Table of formation energy and minimum direct gap for a set of crystals of three elements

For this screening we calculated the formation energy and minimum direct gap of 12 crystals of three elements using MS-PBEl as implemented in VASP 6.6.1, and the results are collected in the table.

| crystal | formation energy (eV/atom) | minimum direct gap (eV) |
|---|---|---|
| MgSiSe3 (R-3) | -0.595 | 1.53 |
| MgCdS2 (P4/mmm) | -0.936 | 1.79 |
| CsYO2 (P6_3/mmc) | -2.404 | 1.80 |
| TiGeO4 (I-4m2) | -2.282 | 3.00 |
| KScS2 (R-3m) | -1.824 | 2.98 |
| MgZn4O5 (I-4m2) | -1.577 | 1.22 |
| LiYO2 (P6_3/mmc) | -2.860 | 3.82 |
| YCuO2 (P6_3/mmc) | -2.365 | 2.89 |
| YAgO2 (P6_3/mmc) | -2.277 | 3.12 |
| TiSnO4 (I-4m2) | -2.272 | 3.05 |
| YAuO2 (P6_3/mmc) | -2.224 | 2.80 |
| MgHfSe3 (R-3) | -1.252 | 2.00 |

- There is a general tendency for a higher formation energy to come with a smaller minimum direct gap, with some exceptions.
- An exception to this trend shows up with KScS2 and CsYO2. Although KScS2 has the higher formation energy of the two (-1.824 eV/atom against -2.404 eV/atom), its minimum direct gap is larger, at 2.98 eV against 1.80 eV.
- For the 4 entries that contain magnesium, the mean minimum direct gap comes to 1.64 eV, while the remaining crystals average 2.93 eV.
- Take CsYO2 and YCuO2. Their formation energy is almost the same, -2.404 eV/atom and -2.365 eV/atom, but the minimum direct gap comes out clearly different, 1.80 eV and 2.89 eV.
- Replacing one element by heavier members of its group gives YCuO2 2.89 eV, YAgO2 3.12 eV, YAuO2 2.80 eV, with the minimum direct gap moving up and down rather than one way.